The table below covers 21 crystals of four elements. The band gap and volume per atom in it were calculated with LDA, using GPAW 26.7.0.

```
crystal,band gap (eV),volume per atom (Å³)
ZnSiCS (P3m1),1.29,13.472
MgHg2Te2S (Imm2),0.00,29.352
ScNbSi2O8 (I-4m2),3.09,10.117
YTaSi2O8 (I-4),3.51,9.646
K4I2BrCl (Cm),3.79,34.398
GaAgSeS (I2_12_12_1),0.54,21.954
SrPbPI (Pmm2),0.00,40.828
CoPtRu2Si8 (P2/m),0.00,14.285
NbAgIrMo (Pmm2),0.00,15.158
Zr2TaWSi4 (Pm),0.00,15.498
TaAlCuPt (F-43m),0.00,14.452
Al3GaAs2P2 (Pm),1.40,21.186
AlBAsN (P-6m2),0.00,14.832
TaAgIrMo (Pmm2),0.00,15.196
Cs2InAgCl6 (Fm-3m),0.60,26.447
ZrHfP2I2 (Pm),1.28,25.327
KLaTi2O6 (Fm-3m),1.78,11.444
LiIn2AgSe4 (I-4),0.73,25.527
ZnCdHgSe3 (P3m1),0.00,25.436
Li2Zn4PdPt (R-3m),0.00,13.004
WMoTe2S2 (Cm),0.89,21.009
```

The volume per atom spans from 9.646 Å³ for YTaSi2O8 up to 40.828 Å³ for SrPbPI. So here the volume per atom doesn't follow the band gap in any obvious way. With LDA, volumes usually come out slightly smaller than measured ones, which makes the densities slightly too high. It is worth keeping in mind that some of these crystals exist only on paper. The calculations say nothing about whether each one can actually be made.